## A look at band gap and electron affinity in films that contain silicon

For 9 films that contain silicon, the band gap and electron affinity listed here come from calculations with LDA, carried out in CP2K. The structures themselves were not optimized in this step but had already been relaxed with PBE.

| crystal | crystal structure | film | band gap (eV) | electron affinity (eV) |
|---|---|---|---|---|
| SiGe2C3(010) | Cm | 9.6 Å | 0.173 | 4.6 |
| SiGe2Pb(010) | Cm | 4.2 Å | 0.433 | 4.4 |
| SiGe6(100) | C2/m | 16.3 Å, H-capped | 0.545 | 3.7 |
| Si2Ge(001) | C2/m | 13.5 Å, H-capped | 0.719 | 3.6 |
| Zn3Si2GeN6(10-10) | P31m | 9.4 Å | 0.785 | 4.8 |
| CdSiAs2(11-20) | R3m | 4.2 Å | 1.006 | 4.5 |
| SiC(110) | zinc blende | 20.1 Å, H-capped | 1.564 | 3.5 |
| Si3GeSn2(11-20) | P3m1 | 4.2 Å, H-capped | 1.961 | 3.1 |
| Y2Si2O7(110) | C2/m | 16.3 Å | 4.070 | 2.6 |

The band gap and the electron affinity tend to pull in opposite directions: where the band gap is larger, the electron affinity is usually smaller. Zn3Si2GeN6(10-10) and SiGe2Pb(010) go against the tendency: Zn3Si2GeN6(10-10) has the larger band gap of the two (0.785 eV against 0.433 eV), while its electron affinity is larger (4.8 eV against 4.4 eV). Also at odds with the trend are CdSiAs2(11-20) and SiGe6(100). The band gap of CdSiAs2(11-20) is larger (1.006 eV against 0.545 eV for SiGe6(100)), and yet SiGe6(100) shows an electron affinity of 3.7 eV while that of CdSiAs2(11-20) is 4.5 eV, so it is CdSiAs2(11-20) whose electron affinity is larger. Of all the crystals listed, Zn3Si2GeN6(10-10) has the largest electron affinity, namely 4.8 eV, and Y2Si2O7(110) the smallest, namely 2.6 eV.